## Crystals of space group Cmmm that contain iron compared by Young's modulus and bulk modulus

We calculated the Young's modulus and bulk modulus of 13 crystals of space group Cmmm that contain iron with PET-OMat-S. The calculations used UPET. The table gives the results.

| crystal | Young's modulus (GPa) | bulk modulus (GPa) |
|---|---|---|
| Fe2NiW2 | 235.21 | 230.0 |
| MgFeF4 | 100.94 | 93.0 |
| FeCoPd2 | 189.78 | 130.6 |
| MnFe7 | 203.91 | 140.7 |
| MnFe2 | 201.98 | 174.9 |
| AlFeCo2 | 251.56 | 183.5 |
| ThFeB4 | 393.25 | 218.3 |
| FePd3 | 154.74 | 105.4 |
| FeCo2Sn3 | 122.14 | 98.3 |
| Fe7Co | 204.70 | 135.6 |
| MnFe2Ni9 | 238.34 | 172.7 |
| MnFeNiPt | 207.51 | 68.9 |
| NbFeO4 | 205.32 | 184.4 |

ThFeB4 has the highest Young's modulus, 393.25 GPa. MgFeF4 has the lowest Young's modulus, 100.94 GPa. The Young's modulus largely follows the bulk modulus. Crystals with a higher bulk modulus mostly show a higher Young's modulus. Compare FeCoPd2 with MnFeNiPt. The bulk modulus of FeCoPd2 is higher, at 130.6 GPa against 68.9 GPa. But its Young's modulus is lower, at 189.78 GPa against 207.51 GPa. NbFeO4 and MnFe2Ni9 also break the trend. NbFeO4 has the higher bulk modulus (184.4 GPa vs. 172.7 GPa), yet its Young's modulus is lower than that of MnFe2Ni9 (205.32 GPa vs. 238.34 GPa).